For this exercise we took 13 crystals that contain selenium and calculated their volume per atom, density and band gap with r2SCAN+D3(BJ), using VASP. The results are in the table. Calculations like these did not tell us whether all of these crystals can actually be made. Some of them exist only on paper.

```
crystal,structure,volume per atom (Å³),density (g/cm³),band gap (eV)
W2Se3S,Cm,19.95,8.8,1.11
Pt8Te3Se5,Cm,20.76,11.7,0.00
Zn3SiSe,P3m1,19.52,5.2,0.00
In4TeSeS2,Cm,29.89,5.1,1.00
BeSe,NiAs type,14.54,5.0,0.73
Zr2HfTiSe8,P2/m,24.51,5.9,0.30
PtSnSe4,P3m1,24.08,7.2,0.27
RbCd2AsSe,I-4m2,33.27,4.6,0.00
W2MoTe3Se3,Cm,22.85,8.7,0.94
TaPt2Se4S2,P3m1,21.22,8.3,0.00
ReSeS,Pm,19.18,8.6,0.00
NbWSe4,C2/m,21.24,7.7,0.00
HgSe,P3_121,26.43,8.8,1.04
```

Sorting the crystals by volume per atom did not put the band gap in any clear order. The mean band gap was 0.09 eV for the 3 crystals that contain platinum and 0.51 eV for all the others.